Calculated minimum optical phonon frequency and formation energy for crystals of two elements

Here we look at 9 crystals of two elements. For each one, the table gives the minimum optical phonon frequency and formation energy as calculated with optB88-vdW using CP2K.

```
crystal  structure  min. optical phonon at Γ (cm⁻¹)  formation energy (eV/atom)
TaN        WC type                           510.79                     -1.4677
PtS2     CdI2 type                           286.45                     -0.5840
HfS2     CdI2 type                           147.56                     -1.8738
Hf2Rh       I4/mcm                            81.79                     -0.5998
GeS           Pnma                            42.27                     -0.4880
CdTe      wurtzite                            26.74                     -0.4240
Ge3Sb4       Fd-3m                           -44.95                      0.3247
SnS2          Pa-3                           -55.61                     -0.2786
WS3         P6/mmm                          -103.85                     -0.2417
```

As a general pattern, the formation energy tends to be lower where the minimum optical phonon frequency is higher. Some crystals may not follow it. Looking closely, TaN and HfS2 do not fit the pattern. The minimum optical phonon frequency is 510.79 cm⁻¹ for TaN and 147.56 cm⁻¹ for HfS2, while the formation energy is -1.4677 eV/atom for TaN and -1.8738 eV/atom for HfS2, so the formation energy of TaN is higher. Among these crystals, Ge3Sb4 has the highest formation energy (0.3247 eV/atom). The lowest value, -1.8738 eV/atom, is found for HfS2. As a beginner, you may be surprised to see negative phonon frequencies in this table. They are how imaginary frequencies are written, and they show that the structure is not stable in this form.